For 6 crystals of space group R-3c, the table gives the density, effective hole mass and lattice parameter c as calculated with SCAN in VASP.

| crystal | density (g/cm³) | hole mass (mₑ) | c (Å) |
|---|---|---|---|
| ScBO3 | 3.44 | 1.73 | 15.2598 |
| LaAlO3 | 6.55 | 1.63 | 13.0847 |
| LaLuO3 | 8.17 | 0.95 | 14.3902 |
| LuYO3 | 7.45 | 0.89 | 14.2154 |
| LaScO3 | 5.79 | 0.86 | 13.8645 |
| LuScO3 | 6.68 | 0.85 | 14.4704 |

Between effective hole mass and lattice parameter c, the values in the table reveal no clear connection. No crystal here exceeds ScBO3 in lattice parameter c, and none falls below LaAlO3. A mean lattice parameter c of 13.7798 Å is found for the 3 crystals that contain lanthanum, compared with 14.6485 Å for the rest.